For 6 crystals of three elements I ran TPSS calculations in VASP 6.6.1 to get the effective hole mass and elastic constant C44. The values are in the table.

```
crystal                    hole mass (mₑ)  C44 (GPa)
PbTiO3 (cubic perovskite)            0.43        100
YGaN2 (R-3m)                         0.65         57
NaLiCl2 (P4/mmm)                     1.27         16
TaFeSb (half-Heusler)                0.93         80
Al4SbAs3 (P-43m)                     0.22         48
KPbF3 (cubic perovskite)             0.35          7
```

The effective hole mass does not follow the elastic constant C44 in any obvious way here. The elastic constant C44 of PbTiO3, 100 GPa, is the highest elastic constant C44 here, while that of KPbF3, 7 GPa, is the lowest elastic constant C44.